Computed defect formation energy and gap between filled and empty levels of point defects in crystals that contain gallium

Using CP2K at the PBEsol level, we obtain the defect formation energy and gap between filled and empty levels of 9 point defects in crystals that contain gallium, listed in the table.

| crystal | crystal structure | defect | defect formation energy (eV) | gap between filled and empty levels (eV) |
|---|---|---|---|---|
| Al3Ga2InAs6 | Cm | O interstitial, cell of 25 atoms | -1.524 | 0.7 |
| Al2GaSb3 | P3m1 | Sb vacancy (next to 4 Al), cell of 23 atoms | 2.939 | 0.0 |
| GaInTeSe | – | Ga vacancy, sheet, cell of 35 atoms | 0.995 | 0.0 |
| AlGa4As4P | Cm | Ga vacancy (site 1 of 4), cell of 29 atoms | 3.073 | 0.0 |
| GaInAs2 | P3m1 | As vacancy (next to 4 Ga), cell of 31 atoms | 2.644 | 0.0 |
| Ga2SbAs | P-4m2 | Li interstitial, +2.4% biaxial strain in the (001) plane, cell of 33 atoms | -0.347 | 0.0 |
| ScGaInN3 | P3m1 | N interstitial, cell of 25 atoms | 3.041 | 0.0 |
| GaInP2 | R3m | P-on-In antisite, cell of 28 atoms | 1.603 | 0.3 |
| AlGa3GeO8 | Cm | O vacancy (site 4 of 8), cell of 25 atoms | 3.985 | 2.5 |

In this table the defect formation energy and the gap between filled and empty levels show no clear relation. Grouping the 4 crystals that contain arsenic gives a mean defect formation energy of 0.962 eV. Outside this group the mean is 2.513 eV.